Calculated mean nearest-neighbour distance and density of crystals of space group Pmm2 that contain sulfur

We calculated the mean nearest-neighbour distance and density of 7 crystals of space group Pmm2 that contain sulfur with PET-MAD-S 1.6, using UPET 0.3.1, and list them in the following table. The mean atomic mass was obtained from the formula of each crystal, not calculated.

```
crystal       mean nearest-neighbour distance (Å)  density (g/cm³)  mean atomic mass (u)
Ta3VS10                                      2.30            5.013                  65.3
ScGeBiTe2S2                                  2.60            5.228                  92.3
Mg2Hg2Te3S                                   2.66            5.646                 108.1
CdHgTeS                                      2.67            6.499                 118.2
Cd2Hg2Te2SeS                                 2.67            6.580                 124.0
PbSnS2                                       2.79            6.133                  97.5
Sn2Pb2TeSeS2                                 2.88            6.440                 115.3
```

Sn2Pb2TeSeS2 has the largest mean nearest-neighbour distance (2.88 Å) and Ta3VS10 the smallest mean nearest-neighbour distance (2.30 Å). Across the table, a higher density and a larger mean nearest-neighbour distance generally occur together. Compared with Sn2Pb2TeSeS2, Cd2Hg2Te2SeS has a higher density (6.580 g/cm³ versus 6.440 g/cm³) and yet a smaller mean nearest-neighbour distance (2.67 Å versus 2.88 Å).